## Calculated values of work function and surface energy for films with (100) faces

Calculations with PBEsol in Quantum ESPRESSO gave the work function and surface energy of 16 films with (100) faces, which are listed in the table.

| crystal | crystal structure | film | work function (eV) | surface energy (J/m²) |
|---|---|---|---|---|
| Y2Sc2InN5(100) | C2/m | 4.8 Å | 3.74 | 3.021 |
| TaWSi4(100) | Cmmm | 4.6 Å | 4.50 | 2.365 |
| WSiGe(100) | I4mm | 11.4 Å | 4.94 | 2.566 |
| BaSi(100) | Cmcm | 9.9 Å | 2.70 | 0.833 |
| TiTa2Nb2N5(100) | C2/m | 6.9 Å | 3.31 | 2.030 |
| CoW2B2(100) | Immm | 9.5 Å | 4.83 | 4.234 |
| Fe2Co5(100) | C2/m | 4.1 Å | 4.59 | 2.699 |
| TiW(100) | Cmmm | 11.0 Å | 3.91 | 2.891 |
| TlCu2Se2(100) | I4/mmm | 5.7 Å | 5.15 | 0.439 |
| SnPb4Se5(100) | I4/mmm | 6.4 Å | 4.07 | 0.560 |
| Si3GeC2(100) | Imm2 | 4.7 Å | 5.21 | 1.853 |
| Al2NiCu(100) | Imm2 | 5.5 Å | 4.05 | 1.550 |
| VGeO4(100) | Cmmm | 12.7 Å | 6.25 | 0.787 |
| InNi2Sb(100) | Pmn2_1 | 7.7 Å | 4.56 | 1.241 |
| GeC3(100) | Imm2 | 7.1 Å | 4.91 | 0.561 |
| GaCoAgSb(100) | Pmn2_1 | 7.8 Å | 4.30 | 0.964 |

The highest surface energy in the table belonged to CoW2B2(100) (4.234 J/m²), the lowest to TlCu2Se2(100) (0.439 J/m²). Across the entries, the work function and the surface energy varied without a clear pattern between them. The mean surface energy was 3.014 J/m² for the 4 crystals that contain tungsten and 1.378 J/m² for all other entries. The work function hardly differed between CoW2B2(100) (4.83 eV) and GeC3(100) (4.91 eV), while the surface energy did: 4.234 J/m² against 0.561 J/m².